**Crystals of the Cu3Au type: lattice parameter a and density**

For 13 crystals of the Cu3Au type, the lattice parameter a and density were calculated with PBEsol+D3(BJ)+ATM in GPAW 26.7.0 and are given in the table.

```
crystal  a (Å)  density (g/cm³)
TiAl3    3.906              3.6
Ti3Nb    4.021              6.0
Ti3Sn    4.059              6.5
AlCu3    3.603              7.7
AlCo3    3.506              7.9
Ni3Si    3.452              8.2
InAg3    4.088             10.7
NbRu3    3.823             11.8
Ni3Pt    3.589             13.3
PtMo3    3.895             13.6
Rh3Ir    3.776             15.4
Pt3Sn    3.974             18.6
NiPt3    3.805             19.4
```

Knowing the density of a crystal in this table says little about its lattice parameter a. For the 3 crystals that contain nickel, the mean lattice parameter a is 3.615 Å, against 3.865 Å for the others.